**Table: minimum direct gap and refractive index for crystals that contain aluminium**

This table lists the minimum direct gap and refractive index of 7 crystals that contain aluminium. All values were calculated with r2SCAN+D3(BJ)-ATM in the unnamed code.

```
crystal,structure,minimum direct gap (eV),long-wavelength refractive index
AlP,zinc blende,4.0,2.70
AlAgSe2,P6_3/mmc,1.5,2.66
AlAgS2,P6_3/mmc,2.2,2.53
AlAgO2,P6_3/mmc,3.0,2.31
AlN,rock salt,6.6,2.17
LaAlO3,R-3c,4.4,2.10
ScAlO3,R-3c,4.5,2.06
```

- A rough rule holds in this set. A higher refractive index tends to come with a smaller minimum direct gap. Treat it as a tendency only.
- Not every pair follows the trend. For AlP the refractive index is 2.70 and the minimum direct gap is 4.0 eV. For AlAgS2 they are 2.53 and 2.2 eV. So AlP has the higher refractive index, but its minimum direct gap is larger.
- Which crystal has the highest refractive index? It is AlP, at 2.70. The lowest belongs to ScAlO3, at 2.06.